The table below lists 12 crystals that contain germanium with their band gap, effective hole mass and effective electron mass, all of them calculated with GLLB-SC in GPAW 26.7.0. All crystal structures had been relaxed with HSE06 before these calculations were run.

| crystal | band gap (eV) | hole mass (mₑ) | electron mass (mₑ) |
|---|---|---|---|
| MgGeSb2 (I-42d) | 0.9 | 0.13 | 0.07 |
| ZnGeP2 (P-4m2) | 0.6 | 0.19 | 0.18 |
| SiGe (P-6m2) | 0.8 | 0.20 | 0.32 |
| Zn3SiGe2P6 (C2) | 0.9 | 0.24 | 0.20 |
| Cd2SiGeP4 (I-4) | 2.2 | 0.30 | 0.26 |
| GeC (zinc blende) | 2.7 | 0.34 | 0.33 |
| Ge3Sn3N8 (Imm2) | 1.5 | 0.61 | 0.15 |
| Si3GeC2 (Cmc2_1) | 2.0 | 0.66 | 0.32 |
| GeS2 (I-42d) | 4.4 | 0.75 | 0.96 |
| Si2GeSn3N8 (Cm) | 2.5 | 0.82 | 0.25 |
| SiGe2Sn3N8 (Cm) | 1.8 | 0.82 | 0.18 |
| ZnGeO3 (R-3) | 4.6 | 2.32 | 0.28 |

If you run down the column, ZnGeO3 has the largest effective hole mass at 2.32 mₑ, and MgGeSb2 has the smallest at 0.13 mₑ. There is a tendency here: where the band gap is larger, the effective hole mass is usually larger too.

The tendency does not hold for every pair. GeC has the larger band gap (2.7 eV against 1.8 eV for SiGe2Sn3N8), yet its effective hole mass of 0.34 mₑ is smaller than that of SiGe2Sn3N8, at 0.82 mₑ. Another exception shows up when you put Cd2SiGeP4 next to Ge3Sn3N8. The band gap of Cd2SiGeP4 is larger, 2.2 eV to 1.5 eV, while its effective hole mass is smaller, 0.30 mₑ to 0.61 mₑ.